# Computed volume per atom and density of states near the Fermi level for a set of crystals that contain niobium

The table below lists the volume per atom and density of states near the Fermi level of 12 crystals that contain niobium. All values were calculated with revPBE in SIESTA.

```
crystal          volume per atom (Å³)  DOS within 0.2 eV of the Fermi level (states/eV per atom)
TaNbSe5 (I4mm)                   41.1                                                      0.537
Nb3Sn (Pm-3n)                    19.2                                                      1.510
Ta2NbP3 (P-6)                    18.3                                                      0.414
NbV (CsCl type)                  16.2                                                      1.907
Ta3Nb2C5 (R3m)                   13.6                                                      0.455
NbSiC2 (P6_3mc)                  12.6                                                      0.450
Ta2NbN3 (P-62m)                  11.7                                                      0.129
HfNbN2 (P-6m2)                   11.4                                                      0.354
Ta2Nb3C5 (Immm)                  11.4                                                      0.347
NbN (WC type)                    11.1                                                      0.112
TaNb3N4 (Imm2)                   11.1                                                      0.085
NbVN2 (P-6m2)                     9.9                                                      0.318
```

When the crystals are compared in pairs, the one with the higher density of states near the Fermi level usually also has the larger volume per atom. An exception to this tendency is formed by NbV and TaNbSe5. The density of states near the Fermi level of NbV is higher (1.907 states/eV per atom against 0.537 states/eV per atom), yet its volume per atom (16.2 Å³) is smaller than that of TaNbSe5 (41.1 Å³). When the mean density of states near the Fermi level is taken separately, 0.200 states/eV per atom is obtained for the 5 crystals that contain nitrogen and 0.803 states/eV per atom for the others. The highest density of states near the Fermi level in the table is found for NbV (1.907 states/eV per atom), and the lowest density of states near the Fermi level for TaNb3N4 (0.085 states/eV per atom).